For 6 crystals that contain tin, we calculated the mean nearest-neighbour distance, maximum zone-centre phonon frequency without LO shift and formation energy with PET-OMat-S in UPET 0.3.1, and the results are collected below.

| crystal | structure | mean nearest-neighbour distance (Å) | max. phonon at Γ, no LO shift (cm⁻¹) | formation energy (eV/atom) |
|---|---|---|---|---|
| Ti3SnS8 | P-4m2 | 2.42 | 377 | -0.76 |
| Ta3GeSn2 | P3m1 | 2.71 | 231 | 0.41 |
| Co2Pt2SnSb | R3m | 2.63 | 181 | -0.03 |
| NiAuSn6Bi2 | P2 | 2.79 | 161 | -0.05 |
| FeSn | P6/mmm | 2.67 | 240 | 0.00 |
| Hf2GeSn | P3m1 | 2.86 | 179 | 0.37 |

There is a general tendency here: where the mean nearest-neighbour distance is larger, the maximum zone-centre phonon frequency without LO shift is usually lower. One exception is Ta3GeSn2 against Co2Pt2SnSb: Ta3GeSn2 has the larger mean nearest-neighbour distance (2.71 Å against 2.63 Å), yet its maximum zone-centre phonon frequency without LO shift is higher, at 231 cm⁻¹ compared with 181 cm⁻¹. Of all the entries, Hf2GeSn comes out with the largest mean nearest-neighbour distance (2.86 Å) and Ti3SnS8 with the smallest mean nearest-neighbour distance (2.42 Å).